The table lists 6 point defects in crystals that contain antimony together with their maximum atomic spin moment and gap between filled and empty levels, calculated with PBE+D3(BJ) in VASP.

```
crystal    crystal structure                       defect  max. spin moment of an atom (μB)  gap between filled and empty levels (eV)
Sb2S3                   Pnma   Ti-doped, cell of 40 atoms                              0.72                                     0.000
Sb2Se3                  Pnma                     12.5% Ti                              0.71                                     0.000
BiSbTeSe2                R3m   Ti-doped, cell of 35 atoms                              0.60                                     0.000
SbSI                    Pnma                     12.5% Te                              0.34                                     0.030
SbOF                    Pnma  F vacancy, cell of 23 atoms                              0.29                                     0.686
Sb2TeSeS                 R3m   Si-doped, cell of 35 atoms                              0.16                                     0.096
```

The gap between filled and empty levels and the maximum atomic spin moment tend to move in opposite directions across the table. A counterexample is provided by the F vacancy in SbOF and Si-doped Sb2TeSeS. The gap between filled and empty levels is 0.686 eV for the F vacancy in SbOF and 0.096 eV for Si-doped Sb2TeSeS, so that of the F vacancy in SbOF is larger. The maximum atomic spin moment is 0.29 μB for the F vacancy in SbOF and 0.16 μB for Si-doped Sb2TeSeS, so that of the F vacancy in SbOF is larger.